Calculated density of states near the Fermi level and net spin moment per atom for crystals that contain copper

Let's start with the table. It holds the density of states near the Fermi level and net spin moment per atom of 12 crystals that contain copper, all computed with r2SCAN in the unnamed code. The geometry of each crystal comes from an earlier relaxation with PBE.

| crystal | structure | DOS within 0.2 eV of the Fermi level (states/eV per atom) | net moment per atom (μB) |
|---|---|---|---|
| Cu2HgSiO4 | P-3m1 | 0.322 | 0.056 |
| GaCuO2 | P3m1 | 0.330 | 0.058 |
| Mg2ZnCuO4 | Amm2 | 0.448 | 0.125 |
| CsLiCuF4 | P4/mmm | 0.100 | 0.143 |
| GaInCuO4 | R3m | 0.151 | 0.146 |
| Zn2Cu3O5 | R-3m | 0.434 | 0.300 |
| CrAlCuSb | P2_1 | 0.473 | 0.678 |
| Co3Cu2Pt3 | R3m | 0.657 | 0.802 |
| CoCu | C2/m | 0.722 | 0.922 |
| Co3Ni2Cu2 | I4mm | 0.799 | 0.971 |
| FeCuSO | P3m1 | 0.493 | 1.125 |
| Fe2Ni5Cu | Pmmm | 0.536 | 1.220 |

If you scan the net spin moment per atom column, the top value belongs to Fe2Ni5Cu with 1.220 μB and the bottom value to Cu2HgSiO4 with 0.056 μB. As a rough pattern, crystals with a larger net spin moment per atom also tend to have a higher density of states near the Fermi level, though not every pair follows it.

CsLiCuF4 and Cu2HgSiO4 go against the trend. CsLiCuF4 has the larger net spin moment per atom of the two (0.143 μB versus 0.056 μB), but its density of states near the Fermi level of 0.100 states/eV per atom is lower than the 0.322 states/eV per atom we get for Cu2HgSiO4. A quick split helps here: the 6 crystals that contain oxygen come to 0.302 μB in mean net spin moment per atom, the others to 0.789 μB.